**Computed surface energy and mean nearest-neighbour distance for films that contain zinc**

Calculations with MACE-MPA-0 in MACE were carried out for 10 films that contain zinc. The resulting surface energy and mean nearest-neighbour distance are summarized in the table.

| crystal | crystal structure | film | surface energy (J/m²) | mean nearest-neighbour distance (Å) |
|---|---|---|---|---|
| Mg4ZnO5(010) | Immm | 8.4 Å | 0.7 | 2.1194 |
| ZnF2(110) | rutile | 6.7 Å | 0.3 | 1.9989 |
| MgZnCdO3(11-20) | P3m1 | 10.0 Å | 0.8 | 1.9930 |
| ZnNiSe2(11-20) | R-3m | 7.2 Å | 0.5 | 2.4109 |
| Mg3ZnO4(100) | I4/mmm | 4.3 Å | 0.7 | 2.1225 |
| SrZn2Si2(010) | Imm2 | 4.4 Å | 0.6 | 2.6478 |
| EuZn2P2(11-20) | P-3m1 | 8.0 Å | 0.8 | 2.5373 |
| ZnAg2SnO4(010) | C2/m | 4.8 Å | 0.8 | 2.0170 |
| Zn2BeSeS2(010) | Imm2 | 16.7 Å | 0.4 | 2.2141 |
| Ti2ZnPt(110) | P4mm | 4.6 Å | 1.3 | 2.6130 |

For the crystals considered here, surface energy and mean nearest-neighbour distance vary largely independently of each other.